Notes on films that contain aluminium: electron affinity, ionisation energy and minimum direct gap

Below are 11 films that contain aluminium. For each, the electron affinity, ionisation energy and minimum direct gap were calculated with PBE, using SIESTA 5.4.2. A prior relaxation with LDA provided the crystal structures.

\begin{tabular}{lrrrrr}
\hline
crystal & crystal structure & film & electron affinity (eV) & ionisation energy (eV) & minimum direct gap (eV) \\
\hline
Sc2AlIn3N6(010) & C2/m & 9.5 Å & 3.094 & 3.8 & 0.7 \\
AlInSbAs(11-20) & P3m1 & 6.4 Å & 4.360 & 4.8 & 0.9 \\
GaAlSb2(11-20) & R3m & 8.6 Å & 3.866 & 4.5 & 1.1 \\
ScAlN2(11-20) & P-6m2 & 5.2 Å & 2.245 & 3.4 & 1.1 \\
AlIn4As2P3(11-20) & R3m & 8.2 Å & 3.773 & 5.1 & 1.6 \\
Al4InSbAs4(010) & Imm2 & 4.1 Å & 3.483 & 5.0 & 1.6 \\
Al3BAs4(11-20) & R3m & 3.8 Å & 3.664 & 5.2 & 1.7 \\
Ga3AlAs4(010) & Cm & 4.0 Å & 3.559 & 5.5 & 1.9 \\
AlGa4As3P2(11-20) & R3m & 3.9 Å & 3.538 & 5.3 & 2.0 \\
ScZnAlO4(11-20) & R3m & 6.4 Å & 2.481 & 5.9 & 3.5 \\
ScAlO3(11-20) & R3c & 7.5 Å & 2.612 & 6.4 & 3.8 \\
\hline
\end{tabular}

Crystals with a higher ionisation energy tend to have a larger minimum direct gap as well. The rule is not strict. Not every pair follows this. AlInSbAs(11-20) has an ionisation energy of 4.8 eV, and ScAlN2(11-20) one of 3.4 eV. The minimum direct gap of AlInSbAs(11-20) is smaller, however, at 0.9 eV compared with 1.1 eV. Of all entries, ScAlO3(11-20) has the largest minimum direct gap (3.8 eV). At the other end stands Sc2AlIn3N6(010), with 0.7 eV. On average, the minimum direct gap is 1.2 eV for the 4 crystals that contain indium, and 2.2 eV for the rest.